Here we gather the calculated formation energy, mean nearest-neighbour distance, maximum zone-centre phonon frequency without LO shift and minimum optical phonon frequency of 17 crystals of space group P-6m2. Every value was obtained with PET-MAD-S 1.6 using UPET.

```
crystal    formation energy (eV/atom)  mean nearest-neighbour distance (Å)  max. phonon at Γ, no LO shift (cm⁻¹)  min. optical phonon at Γ (cm⁻¹)
Ti2P4S                        -0.1878                               2.3359                                   466                             -309
Be3GaBi2P                      0.2279                               2.3942                                   592                             -210
MgCdPF                        -1.3192                               2.3871                                   460                             -200
Na2InBC2                       0.8510                               2.2300                                   829                             -179
SnPF                          -0.5410                               2.5900                                   267                             -120
Sc2TaAsN4                     -1.1566                               2.2124                                   686                             -115
Mg2Cu2AsP                     -0.3890                               2.4864                                   294                              -45
In7Sb                          0.0387                               3.3330                                   109                              -36
Zn2IBr3                       -0.7407                               2.5714                                   182                              -34
ZnAgSi                         0.2769                               2.5720                                   329                              -30
Pt4Si3Ge3                     -0.4318                               2.5046                                   289                               16
GaAg2Sn                        0.1211                               2.8414                                   167                               39
TaNb6P7                       -1.1015                               2.5415                                   403                               65
SrPtSb                        -1.0840                               2.9013                                   178                               65
V6AlSiC4                      -0.6260                               2.1171                                   683                               85
Ti4AlSbC2                     -0.8185                               2.3206                                   604                               88
V2SeS                         -0.7932                               2.4063                                   348                              183
```

The maximum zone-centre phonon frequency without LO shift ranges from 109 cm⁻¹ for In7Sb up to 829 cm⁻¹ for Na2InBC2, so these two crystals mark the lowest and the highest maximum zone-centre phonon frequency without LO shift in the table. Crystals with a higher maximum zone-centre phonon frequency without LO shift tend to have a smaller mean nearest-neighbour distance, although this is a tendency rather than a strict rule. Na2InBC2 and V6AlSiC4 run against this tendency. Na2InBC2 has the higher maximum zone-centre phonon frequency without LO shift (829 cm⁻¹ against 683 cm⁻¹), while its mean nearest-neighbour distance of 2.2300 Å is larger than the 2.1171 Å of V6AlSiC4. ZnAgSi and Pt4Si3Ge3 also do not follow the pattern, since ZnAgSi has the higher maximum zone-centre phonon frequency without LO shift of the two, 329 cm⁻¹ to 289 cm⁻¹, while its mean nearest-neighbour distance of 2.5720 Å is larger than the 2.5046 Å of Pt4Si3Ge3. In reading the phonon frequencies below, keep in mind that a negative value is the usual way of writing an imaginary one, which means that the structure cannot be stable in this form.